### Crystals of space group P4mm: volume per atom and density

We calculated the volume per atom and density of 11 crystals of space group P4mm with PBEsol, using VASP 6.6.1. The table collects the results. Unlike the other columns, the mean atomic mass is taken from the formula alone.

```
crystal	volume per atom (Å³)	mean atomic mass (u)	density (g/cm³)
Nb2CuRu	15.10	87.61	9.6
BaPd2SbN	20.56	97.19	7.8
Al2NiCuRu2	12.49	63.06	8.4
In5CuAgSn	22.12	108.03	8.1
ZrTaCu2	15.67	99.82	10.6
Ti2Al3NiRu4	13.36	63.97	7.9
Ba2VPN4	14.71	51.58	5.8
MoSe3O12	14.20	32.80	3.8
MgCu	15.56	43.93	4.7
CuPO2	10.36	31.63	5.1
CuPtRuMo9	14.79	101.94	11.4
```

Crystals with a larger volume per atom mostly have a higher mean atomic mass too. MgCu and Ti2Al3NiRu4 go against this. MgCu has the larger volume per atom, 15.56 Å³ to 13.36 Å³, while its mean atomic mass of 43.93 u is lower than the 63.97 u of Ti2Al3NiRu4. Compare BaPd2SbN with CuPtRuMo9 as well. The volume per atom is larger for BaPd2SbN (20.56 Å³) than for CuPtRuMo9 (14.79 Å³), and still the mean atomic mass of BaPd2SbN is lower: 97.19 u against 101.94 u. The volume per atom ranges from 10.36 Å³ for CuPO2 up to 22.12 Å³ for In5CuAgSn. ZrTaCu2 (volume per atom 15.67 Å³) and MgCu (volume per atom 15.56 Å³) are nearly level in volume per atom. In mean atomic mass they differ clearly, 99.82 u against 43.93 u. These results say nothing about whether every crystal here can actually be made. Some exist only on paper.